For 12 crystals of three elements, the density of states near the Fermi level and Fermi velocity were calculated with WC in GPAW. The results follow. The structures used here are those obtained by relaxation with r2SCAN. Unlike the other columns, the mean atomic mass requires no calculation, only the formula.

| crystal | mean atomic mass (u) | DOS within 0.2 eV of the Fermi level (states/eV per atom) | mean Fermi velocity (×10⁵ m/s) |
|---|---|---|---|
| NbCo2Pt (Heusler) | 101.46 | 1.512 | 2.0 |
| TiTaCu2 (P-6m2) | 88.98 | 1.005 | 2.7 |
| MnRhSb (half-Heusler) | 93.20 | 0.669 | 4.3 |
| HfTiC (R3m) | 79.46 | 0.603 | 3.2 |
| CoPtW2 (Pmm2) | 155.42 | 0.579 | 4.4 |
| HfNbN2 (Pmm2) | 74.85 | 0.551 | 3.3 |
| WMoN2 (Pmm2) | 76.95 | 0.523 | 5.4 |
| In2TeSe (R-3m) | 109.05 | 0.492 | 8.0 |
| NbCo2Ag (Heusler) | 79.66 | 0.465 | 3.3 |
| HgPbTe2 (R-3m) | 165.75 | 0.355 | 6.4 |
| Ga2PN (P-3m1) | 46.11 | 0.327 | 9.1 |
| B2PN (P-3m1) | 16.65 | 0.282 | 9.8 |

The density of states near the Fermi level and the Fermi velocity broadly move in opposite directions across the table. CoPtW2 and NbCo2Ag depart from this. CoPtW2 has the higher density of states near the Fermi level (0.579 states/eV per atom against 0.465 states/eV per atom), yet its Fermi velocity is higher (4.4 ×10⁵ m/s against 3.3 ×10⁵ m/s). Crystals that contain cobalt, 3 in number, show a mean density of states near the Fermi level of 0.852 states/eV per atom, while the others show 0.534 states/eV per atom. At the two ends of the range in density of states near the Fermi level stand NbCo2Pt, with 1.512 states/eV per atom, and B2PN, with 0.282 states/eV per atom.